Films with (110) faces: work function and density of states near the Fermi level

For 11 films with (110) faces, the work function and density of states near the Fermi level were calculated with vdW-DF-cx using VASP, and the results are collected below. All calculations start from structures that had already been relaxed with PBE.

```
crystal       crystal structure                    film  work function (eV)  DOS within 0.2 eV of the Fermi level (states/eV per atom)
FeRu(110)             CsCl type                  10.5 Å               5.009                                                        1.5
Ti2N(110)              I4_1/amd                   7.3 Å               3.450                                                        0.9
Fe2NiCu(110)             P4/mmm                   7.1 Å               4.624                                                        0.9
HfTiRu2(110)                  –  9 Å, Ti at the surface               4.601                                                        0.8
ZrHfRu2(110)                  –  9 Å, Zr at the surface               4.434                                                        0.7
W(110)                      bcc                  13.5 Å               4.977                                                        0.6
HfRu(110)                     –  9 Å, Hf at the surface               4.579                                                        0.6
Al2CoCu(110)             P4/mmm                   6.1 Å               4.829                                                        0.6
HfAlRu2(110)                  –  9 Å, Al at the surface               4.713                                                        0.6
HfTi2N3(110)             I4/mmm                   8.7 Å               2.663                                                        0.5
CrS2(110)                 I-42d                   9.0 Å               5.572                                                        0.4
```

Of all the crystals listed, FeRu(110) comes out with the highest density of states near the Fermi level (1.5 states/eV per atom), while CrS2(110) has the lowest (0.4 states/eV per atom). No clear link between the work function and the density of states near the Fermi level shows up in these results. Although the work function is almost the same for FeRu(110) and W(110), at 5.009 eV and 4.977 eV, the density of states near the Fermi level differs clearly: 1.5 states/eV per atom against 0.6 states/eV per atom.